The table below lists the calculated bulk modulus and elastic constant C33 of 18 crystals of space group P4/mmm that contain nickel. All values were obtained with EAM in LAMMPS.

\begin{tabular}{lrr}
\hline
crystal & bulk modulus (GPa) & C33 (GPa) \\
\hline
Fe6Ni5Pt & 141 & 140.1 \\
Co3NiCu4 & 147 & 185.8 \\
Fe4CoNi5 & 147 & 180.1 \\
Fe2NiPd & 147 & 180.6 \\
Fe4CoNi2Pt & 156 & 173.9 \\
CoNi2Pd & 156 & 181.7 \\
FeCoNi2 & 160 & 197.1 \\
FeNiPd2 & 168 & 193.4 \\
CoNi6Cu & 174 & 234.1 \\
Fe2Ni5Pt & 174 & 203.0 \\
Fe4Co5Ni & 179 & 202.4 \\
Co2Ni5Pt & 189 & 232.0 \\
Co2Ni9Pt & 190 & 240.6 \\
CoNi6Pt & 194 & 242.4 \\
CoNi9Pt2 & 200 & 248.1 \\
FeNi5Pt2 & 202 & 241.9 \\
FeNiPt2 & 212 & 223.3 \\
NiPt & 215 & 239.7 \\
\hline
\end{tabular}

The highest elastic constant C33 in the table belongs to CoNi9Pt2 (248.1 GPa), and the lowest belongs to Fe6Ni5Pt (140.1 GPa). In general, the elastic constant C33 is higher where the bulk modulus is higher, although the trend is not strict. Compare FeNiPt2 with Co2Ni9Pt. The bulk modulus is higher for FeNiPt2 (212 GPa against 190 GPa), but the elastic constant C33 of FeNiPt2 is lower (223.3 GPa against 240.6 GPa).